## Worked example: gap between filled and empty levels, defect formation energy and outward shift of the neighbours of point defects in crystals that contain selenium

Here 14 point defects in crystals that contain selenium are compared by their gap between filled and empty levels, defect formation energy and outward shift of the neighbours, each value calculated with r2SCAN as implemented in the unnamed plane-wave code.

| crystal | crystal structure | defect | gap between filled and empty levels (eV) | defect formation energy (eV) | mean outward shift of neighbours (Å) |
|---|---|---|---|---|---|
| Zn5Se2S3 | R3m | S vacancy (site 2 of 3), cell of 29 atoms | 1.8 | 4.178 | -0.222 |
| Ge4Se7S | C2 | Ge vacancy (next to 4 Se), cell of 35 atoms | 1.8 | 2.731 | -0.607 |
| MgCdSeS | Pmm2 | Cd vacancy, cell of 31 atoms | 1.5 | 4.165 | -0.348 |
| In8TeSeS6 | Cm | Se-on-S antisite (site 4 of 4), cell of 32 atoms | 1.5 | 0.173 | 0.063 |
| SrAgBiSe3 | P2_1/m | Se vacancy (next to 1 Ag, 2 Bi and 3 Sr), cell of 23 atoms | 1.4 | 2.084 | -0.107 |
| Zn2CdHg3Se3S3 | P31m | S vacancy (next to 1 Cd and 3 Hg), cell of 35 atoms | 1.1 | 1.760 | -0.329 |
| MgZn6Te2Se5 | R3m | Se vacancy (site 4 of 5), cell of 41 atoms | 1.0 | 3.801 | -0.029 |
| GaCuSeS | Cc | S vacancy, +0.75% biaxial strain in the (001) plane, cell of 31 atoms | 0.9 | 2.998 | 0.119 |
| InSbSe3 | – | Se vacancy (next to 3 Sb), sheet, cell of 34 atoms | 0.7 | 1.568 | -0.168 |
| Mg4Hg2Te3Se3 | P3m1 | Te-on-Se antisite (site 1 of 3), cell of 48 atoms | 0.2 | 0.314 | 0.122 |
| ZnGaAgSe3 | Cm | Se-on-Ag antisite, cell of 36 atoms | 0.0 | 1.943 | 0.164 |
| Li2ZnSeO | P4/mmm | Zn-on-Li antisite, cell of 40 atoms | 0.0 | 2.428 | -0.025 |
| HfTiSe4 | Pc | Ti vacancy, cell of 23 atoms | 0.0 | 5.170 | 0.140 |
| Zn2InCuSe4 | I-42m | Zn vacancy, cell of 31 atoms | 0.0 | 2.561 | -0.106 |

Averaged over the 6 crystals that contain sulfur, the gap between filled and empty levels comes to 1.4 eV, compared with 0.4 eV for the rest. Gap between filled and empty levels and outward shift of the neighbours tend to move in opposite directions here, a larger gap between filled and empty levels mostly coming with a smaller outward shift of the neighbours. Against the tendency, the Se-on-S antisite in In8TeSeS6 combines a larger gap between filled and empty levels than the Se vacancy in InSbSe3 (1.5 eV against 0.7 eV) with an outward shift of the neighbours that is larger (0.063 Å against -0.168 Å).